The table below collects the calculated density of states near the Fermi level, density and volume per atom of 9 crystals that contain silicon, obtained with rVV10 in the unnamed plane-wave code. The mean atomic mass in the table is not a result of the calculations but follows from the formula.

```
crystal             mean atomic mass (u)  DOS within 0.2 eV of the Fermi level (states/eV per atom)  density (g/cm³)  volume per atom (Å³)
TaPtSi2 (Pmn2_1)                   108.0                                                        0.5            11.77                 15.25
HfTiIr2Si4 (Pm)                     90.4                                                        0.6             9.89                 15.18
Si3Sn2Pb2C3 (P3m1)                  77.2                                                        0.4             6.72                 19.08
Si3SnPbC3 (P3m1)                    55.8                                                        0.2             5.92                 15.63
TaSi4Ge2C3 (P3m1)                   47.5                                                        0.3             5.36                 14.71
Si4Ge2SnC3 (P3m1)                   41.2                                                        0.2             4.46                 15.37
ZnSiP2 (P3m1)                       38.9                                                        0.2             3.26                 19.80
ZnSiGe2O5 (P3m1)                    35.4                                                        0.1             4.41                 13.32
SiC (rock salt)                     20.0                                                        0.2             3.93                  8.46
```

Across the table, the density is highest for TaPtSi2 (11.77 g/cm³) and lowest for ZnSiP2 (3.26 g/cm³). Where the density is higher, the mean atomic mass is usually higher too. For ZnSiGe2O5, the density of 4.41 g/cm³ exceeds the 3.26 g/cm³ of ZnSiP2, yet its mean atomic mass is lower, 35.4 u against 38.9 u, contrary to the trend. The lower density of ZnSiP2 compared with ZnSiGe2O5 comes from its larger volume per atom, 19.80 Å³ against 13.32 Å³, which more than offsets its heavier atoms.